## A table of maximum atomic spin moment and maximum gap near the Fermi level for point defects in crystals that contain silicon

For 7 point defects in crystals that contain silicon we list here the maximum atomic spin moment and maximum gap near the Fermi level, which were obtained from calculations with PBE0, carried out in the unnamed plane-wave code. All structures had first been relaxed with r2SCAN, and the present calculations were carried out on these relaxed structures.

| crystal | crystal structure | defect | max. spin moment of an atom (μB) | max. gap near the Fermi level (eV) |
|---|---|---|---|---|
| K2SiF6 | Fm-3m | F vacancy, cell of 35 atoms | 0.092 | 5.76 |
| SiGeO4 | C2 | 12.5% Al | 0.314 | 4.92 |
| Y2Si2O7 | P2_1/m | Zr-doped, cell of 44 atoms | 0.441 | 4.86 |
| HfSi4C5 | I-4 | B-doped, cell of 40 atoms | 0.188 | 1.93 |
| MgSiO3 | R3c | Mg vacancy, cell of 39 atoms | 0.298 | 6.28 |
| YScSi2O7 | C2 | Al-doped, cell of 33 atoms | 0.635 | 4.93 |
| ScInSi2O7 | C2 | Zn-doped, cell of 44 atoms | 0.220 | 5.10 |

The maximum gap near the Fermi level and the maximum atomic spin moment of these crystals do not appear to be related in any clear way. With respect to maximum gap near the Fermi level, SiGeO4 with 12.5% Al and Al-doped YScSi2O7 are almost alike, at 4.92 eV and 4.93 eV, yet the maximum atomic spin moment is 0.314 μB for the one and 0.635 μB for the other. The maximum atomic spin moments range from 0.092 μB for the F vacancy in K2SiF6 up to 0.635 μB for Al-doped YScSi2O7.